For 6 crystals of space group I4/mcm, the mean nearest-neighbour distance and Poisson's ratio were calculated with EAM in LAMMPS 22 Jul 2025. The results are listed in the table below.

| crystal | mean nearest-neighbour distance (Å) | Poisson's ratio |
|---|---|---|
| Ta2Pt | 2.683 | 0.3612 |
| Ta2Ni | 2.566 | 0.3606 |
| CoMo2 | 2.519 | 0.2845 |
| NiMo2 | 2.510 | 0.2799 |
| Ta2Ag | 2.664 | 0.3765 |
| Ta2Co | 2.584 | 0.3617 |

Ta2Pt has the largest mean nearest-neighbour distance in the table (2.683 Å). The smallest mean nearest-neighbour distance is found for NiMo2 (2.510 Å). There is a general tendency for the Poisson's ratio to be higher where the mean nearest-neighbour distance is larger. Ta2Pt and Ta2Ag run against this tendency. Although the mean nearest-neighbour distance of Ta2Pt is larger, 2.683 Å as against 2.664 Å, its Poisson's ratio (0.3612) is lower than that of Ta2Ag (0.3765).